Volume per atom and density of crystals with the half-Heusler structure: calculated values

In the table, calculated values of the volume per atom and density are given for 13 crystals with the half-Heusler structure. The calculations were performed with VASP at the optB86b-vdW level. The column for the mean atomic mass is given by the formula and does not depend on the calculations.

```
crystal  volume per atom (Å³)  mean atomic mass (u)  density (g/cm³)
MnPdSb                   19.6                  94.4            8.012
MnCuSb                   18.3                  80.1            7.269
YHF                      13.0                  36.3            4.641
MgNiBi                   20.1                  97.3            8.051
LiGaGe                   18.1                  49.8            4.558
AlGaAu                   18.5                  97.9            8.765
MnPtSb                   19.8                 123.9           10.418
MgMnBi                   23.2                  96.1            6.883
LiGaSi                   16.7                  34.9            3.462
HfNiSi                   15.9                  88.4            9.243
AlGaCu                   15.9                  53.4            5.591
AlGaCo                   14.8                  51.9            5.827
MgCuBi                   21.6                  98.9            7.590
```

Of all entries, MnPtSb has the highest density and LiGaSi the lowest, with 10.418 g/cm³ and 3.462 g/cm³ respectively. The mean atomic mass and the density are found to rise together in most cases. MgCuBi goes against this: its mean atomic mass is higher than that of HfNiSi (98.9 u against 88.4 u), yet its density is lower (7.590 g/cm³ against 9.243 g/cm³). The volume per atom of MgCuBi is 21.6 Å³, against 15.9 Å³ for HfNiSi. Because density is the mean atomic mass divided by the volume per atom, this larger volume makes MgCuBi the less dense crystal, even though its atoms are the heavier.